# Computed values for point defects in crystals that contain lithium: density of states near the Fermi level and distance to the site's neighbours

The table below lists the density of states near the Fermi level and distance to the site's neighbours of 12 point defects in crystals that contain lithium, all calculated with PBEsol in VASP 6.6.1.

```
crystal,crystal structure,defect,DOS within 0.4 eV of the Fermi level (states/eV per atom),mean distance to neighbours (Å)
NaLi6Sc,R-3m,"Ga-doped, cell of 32 atoms",0.73,2.834
LiIr3,Imm2,6.67% Pd,0.66,2.675
LiCo2S2O2,Cm,25% P,0.53,2.241
LiZn2Ni,Heusler,12.5% W,0.45,2.621
LiMg7,P-6m2,"Pb-doped, cell of 24 atoms",0.37,3.170
Li6Tl5Cd,P3m1,"Zn-doped, cell of 36 atoms",0.32,3.079
Li2CuSn,F-43m,12.5% Ni,0.28,2.650
Li2AlAuAs2,R3m,25% Cd,0.24,3.044
Li3Al2,R-3m,12.5% Zn,0.23,2.886
Li2Si,R-3m,"In-doped, cell of 24 atoms",0.20,2.506
Li5Al4,P-3m1,"Zn-doped, cell of 36 atoms",0.18,2.874
Li2AgP,P6_3/mmc,"Zn-doped, cell of 24 atoms",0.10,2.652
```

One looks in vain here for a clear link between the distance to the site's neighbours and the density of states near the Fermi level. The distance to the site's neighbours spans a range from 2.241 Å for LiCo2S2O2 with 25% P up to 3.170 Å for Pb-doped LiMg7.